Each of the 16 crystals that contain oxygen in the table was calculated with PBE in Quantum ESPRESSO, and the columns give the resulting net spin moment per atom, mean nearest-neighbour distance and density.

| crystal | structure | net moment per atom (μB) | mean nearest-neighbour distance (Å) | density (g/cm³) |
|---|---|---|---|---|
| VSO5 | Pnma | 0.14 | 1.5597 | 2.9 |
| Al2CoO4 | spinel | 0.00 | 1.9402 | 4.3 |
| ScCrO3 | R3c | 0.60 | 2.0052 | 4.5 |
| AlFeO3 | R-3 | 0.00 | 1.9047 | 4.5 |
| Na2Ti2Sb2O | I4/mmm | 0.06 | 2.6020 | 4.6 |
| NbCrO4 | I-4m2 | 0.50 | 1.9916 | 4.7 |
| MgNi2O4 | spinel | 0.29 | 1.9712 | 4.8 |
| RbYCr2O6 | P4/mmm | 0.40 | 2.0563 | 5.5 |
| YCrO3 | R-3c | 0.00 | 2.0241 | 5.7 |
| V2AuRuO7 | C2 | 0.09 | 1.7971 | 5.9 |
| LiCo7O8 | R-3m | 0.20 | 2.0917 | 6.2 |
| CaCu3Ru4O12 | Im-3 | 0.19 | 1.9828 | 6.6 |
| La2AlFeO6 | P4/mmm | 0.25 | 2.0663 | 6.7 |
| HfTiTaNbO8 | Cmm2 | 0.16 | 2.0288 | 7.2 |
| Ru3O4 | Fd-3m | 0.04 | 2.0434 | 7.5 |
| MnHgPb2O4 | P4/mmm | 0.00 | 2.2580 | 8.3 |

The density does not follow the net spin moment per atom in any clear way here. The 4 crystals that contain chromium have a mean net spin moment per atom of 0.38 μB, the others a mean of 0.12 μB.